### Band gap and electron affinity of films with (100) faces

The following table gathers 9 films with (100) faces. For each of them, the band gap and electron affinity were obtained by calculation with optB88-vdW in SIESTA. All crystal structures were first relaxed with a different method, namely r2SCAN, and then used in these calculations.

```
crystal             crystal structure              film  band gap (eV)  electron affinity (eV)
AlGa2Sb3(100)                    Imm2             6.5 Å           0.18                    4.56
AlGa4As5(100)                    Imm2             6.0 Å           0.41                    4.77
LaZnSbO(100)                   P4/nmm             4.2 Å           0.67                    2.89
Ge(100)                      P4_32_12  14.8 Å, H-capped           0.95                    4.06
Mg2Cd2HgTeSe4(100)                 C2             9.7 Å           1.14                    4.85
AlIn2As3(100)                   I-4m2             4.2 Å           1.69                    3.53
Sr2TiSnO6(100)                 P4/mbm             5.7 Å           2.70                    2.72
LiC(100)                         Immm             5.4 Å           3.48                    2.56
YClO(100)                      P4/nmm             9.7 Å           4.43                    1.60
```

The electron affinity spans a range from 1.60 eV for YClO(100) up to 4.85 eV for Mg2Cd2HgTeSe4(100). Crystals with a larger band gap tend to have a smaller electron affinity, though the rule is not without exceptions. Exceptions exist, and Mg2Cd2HgTeSe4(100) and AlGa2Sb3(100) provide one. Although Mg2Cd2HgTeSe4(100) has the larger band gap of the two, 1.14 eV against 0.18 eV, its electron affinity of 4.85 eV is larger than that of AlGa2Sb3(100), 4.56 eV. It is useful to split the table. The 3 crystals that contain oxygen average 2.40 eV in electron affinity, while the others average 4.05 eV.